The table lists the band gap, density of states near the Fermi level, mean nearest-neighbour distance and surface energy of 14 films with (11-20) faces, calculated with PBEsol in VASP 6.6.1.

| crystal | crystal structure | film | band gap (eV) | DOS within 0.2 eV of the Fermi level (states/eV per atom) | mean nearest-neighbour distance (Å) | surface energy (J/m²) |
|---|---|---|---|---|---|---|
| ZrTiN2(11-20) | P-6m2 | 4.6 Å | 0.0 | 0.677 | 2.01 | 2.8 |
| VC(11-20) | WC type | 9.8 Å | 0.0 | 0.678 | 2.01 | 2.8 |
| HfTaN2(11-20) | P-6m2 | 4.5 Å | 0.0 | 0.711 | 2.04 | 2.7 |
| ZrMoN2(11-20) | P-6m2 | 7.5 Å | 0.0 | 0.715 | 2.09 | 1.8 |
| ZrHfCN(11-20) | R3m | 9.7 Å | 0.0 | 0.380 | 2.19 | 3.4 |
| Nb2CS(11-20) | P6_3/mmc | 6.5 Å | 0.0 | 0.796 | 2.23 | 2.2 |
| AlCo2Si2(11-20) | P-3m1 | 3.9 Å | 0.0 | 0.657 | 2.30 | 1.9 |
| Zr2SnC(11-20) | P6_3/mmc | 8.4 Å | 0.0 | 0.500 | 2.41 | 2.1 |
| CeTiS2(11-20) | R-3m | 7.5 Å | 0.0 | 2.151 | 2.47 | 1.1 |
| AlCu(11-20) | WC type | 6.9 Å | 0.0 | 0.353 | 2.47 | 1.3 |
| CaMn2Sb2(11-20) | P-3m1 | 6.3 Å | 0.0 | 0.686 | 2.63 | 0.7 |
| AlInSbAs(11-20) | R3m | 7.8 Å | 0.0 | 0.275 | 2.65 | 0.4 |
| AlAg(11-20) | R-3m | 10.2 Å | 0.0 | 0.403 | 2.72 | 1.0 |
| Al6Ag(11-20) | R-3 | 3.8 Å | 0.0 | 0.365 | 2.73 | 1.0 |

With 3.4 J/m², ZrHfCN(11-20) has the highest surface energy of all entries, whereas the surface energy of AlInSbAs(11-20), 0.4 J/m², is the lowest. Mean nearest-neighbour distance and surface energy are negatively correlated in this set: crystals whose mean nearest-neighbour distance is larger mostly have a lower surface energy. Compared with HfTaN2(11-20), ZrHfCN(11-20) combines a larger mean nearest-neighbour distance (2.19 Å versus 2.04 Å) with a higher surface energy (3.4 J/m² versus 2.7 J/m²), contrary to the tendency stated above.